### The defect formation energy and maximum shift of a host atom of oxygen vacancies, calculated

Listed below are 6 oxygen vacancies with their defect formation energy and maximum shift of a host atom. All values were calculated with SevenNet-l3i5, using SevenNet.

| crystal | crystal structure | defect | defect formation energy (eV) | max. shift of a host atom (Å) |
|---|---|---|---|---|
| Zr2HfTiO8 | C222 | O vacancy (next to 1 Ti and 2 Zr), cell of 35 atoms | 5.61 | 0.16 |
| HfSiGe2O8 | Cmmm | O vacancy (next to 1 Ge, 1 Hf and 1 Si), cell of 23 atoms | 4.46 | 0.61 |
| ZnAlGaO4 | R3m | O vacancy (next to 1 Ga and 3 Zn), cell of 27 atoms | 3.52 | 0.43 |
| Zr3TiO8 | I-42m | O vacancy (4-fold site), cell of 23 atoms | 5.54 | 0.34 |
| CuScO2 | P6_3/mmc | O vacancy, cell of 31 atoms | 5.37 | 0.28 |
| SrCaTi2O6 | I-42m | O vacancy (site 2 of 2), cell of 39 atoms | 4.95 | 0.18 |

A larger maximum shift of a host atom tends to go with a lower defect formation energy, though not in every case. The O vacancy in Zr3TiO8 goes against this. Its maximum shift of a host atom is larger than that of the O vacancy in SrCaTi2O6 (0.34 Å against 0.18 Å), yet its defect formation energy is higher (5.54 eV against 4.95 eV). All defects are taken as neutral, with energies referred to the pure elements as the source and sink of atoms.